### Minimum direct gaps of crystals that contain arsenic

For 12 crystals that contain arsenic we have calculated the minimum direct gaps with HISS+SOC, using the unnamed plane-wave code, and the results are collected in the following table. All crystal structures were first relaxed with a different method, namely r2SCAN, and then used in these calculations. One column stands apart: the mean atomic mass is fixed by the formula and is not a result of the calculations.

```
crystal     structure  mean atomic mass (u)  minimum direct gap (eV)
CuPbAsO4          P-1                    59                    3.852
B5SbAs3P          R3m                    43                    2.576
GaIn3As4         Pmm2                    89                    0.687
In2SbAs        Pmn2_1                   107                    0.171
Al5SbAs3P         R3m                    51                    1.617
Ga5SbAs3P         R3m                    73                    0.565
AlGa3InAs5        R3m                    73                    1.105
Ga5Sb2As3        Imm2                    82                    0.903
Ga2InAs2P        P3m1                    73                    1.056
In5Sb2As3        Imm2                   104                    0.152
Ga2SbAs        Pmn2_1                    84                    0.901
Al7Sb3As4         R3m                    61                    1.337
```

The largest minimum direct gap in the table belongs to CuPbAsO4 (3.852 eV), the smallest to In5Sb2As3 (0.152 eV). As a broad tendency, the crystals with the higher mean atomic mass are those with the smaller minimum direct gap, but the tendency admits exceptions. Exceptions exist, and Ga5Sb2As3 and Ga5SbAs3P provide one. Although Ga5Sb2As3 has the higher mean atomic mass of the two, 82 u against 73 u, its minimum direct gap of 0.903 eV is larger than that of Ga5SbAs3P, 0.565 eV. If we separate the 5 crystals that contain indium from the rest, the mean minimum direct gap is 0.634 eV in the first group and 1.679 eV in the second.